Properties of crystals that contain ruthenium: elastic constant C11 and elastic constant C13

For 15 crystals that contain ruthenium, the elastic constant C11 and elastic constant C13 were computed with PET-OMat-S using UPET, and the results are given in the table.

| crystal | structure | C11 (GPa) | C13 (GPa) |
|---|---|---|---|
| Zr2Ru3N5 | R-3m | 526.38 | 190.6 |
| PtRu7 | P4/mmm | 447.27 | 188.5 |
| RuMoSi | P-62m | 403.18 | 180.8 |
| Ni9PtRu2 | P4/mmm | 273.13 | 167.8 |
| CuRu2 | P4/mmm | 293.68 | 164.4 |
| Co2PdRu | P4/mmm | 160.35 | 148.7 |
| Ru6SiGe | R-3m | 370.43 | 140.4 |
| MnCo2RuSi2 | P-3m1 | 362.07 | 128.9 |
| Al4CoRh2Ru | P4mm | 311.13 | 120.0 |
| TaAl2Ru3 | P4/mmm | 372.02 | 119.0 |
| Al7Cu2Ru5 | P4/mmm | 261.01 | 114.9 |
| ZrPtRuSi2 | I-4m2 | 290.78 | 112.0 |
| Al5Cu5Ru2 | R3 | 172.82 | 86.9 |
| Al6Cu2Ru | P-3m1 | 146.30 | 73.1 |
| La2CuRuSb4 | P-4m2 | 101.20 | 52.6 |

Values of the elastic constant C13 extend from 190.6 GPa in the case of Zr2Ru3N5 to 52.6 GPa in the case of La2CuRuSb4. In most cases, a crystal with a higher elastic constant C13 than another also has the higher elastic constant C11 of the two. Against this tendency, the elastic constant C11 of Ni9PtRu2 is lower than that of TaAl2Ru3, 273.13 GPa as opposed to 372.02 GPa, even though Ni9PtRu2 has the higher elastic constant C13 of the two (167.8 GPa as opposed to 119.0 GPa). Separating the 5 crystals that contain copper from the rest gives mean elastic constant C13 values of 98.4 GPa and 149.7 GPa respectively.

Whether every one of these crystals can actually be made is not settled by such calculations. Some are known only on paper.